### Summary of Debye temperature and entropy at 298 K in crystals of space group Cmcm

For 8 crystals of space group Cmcm, Debye temperature and entropy at 298 K were calculated with r2SCAN in VASP and are tabulated below. The mean atomic mass is not a calculated result but follows from the formula.

| crystal | mean atomic mass (u) | elastic Debye temperature (K) | entropy at 298 K (J/(K·mol of atoms)) |
|---|---|---|---|
| VAlO4 | 23.65 | 679 | 13.6 |
| MgSO4 | 20.06 | 647 | 14.2 |
| TiSi | 37.98 | 642 | 20.2 |
| Si | 28.09 | 587 | 19.7 |
| VGaO4 | 30.78 | 553 | 16.4 |
| VInO4 | 38.29 | 435 | 19.0 |
| CdSO4 | 34.74 | 366 | 20.4 |
| Sn | 118.71 | 195 | 44.1 |

VAlO4 shows the highest Debye temperature here (679 K), while Sn shows the lowest (195 K). Where the mean atomic mass is higher, the Debye temperature is usually lower. One case against the tendency is TiSi versus VGaO4: mean atomic mass 37.98 u against 30.78 u, but Debye temperature 642 K against 553 K, so the Debye temperature of TiSi is higher.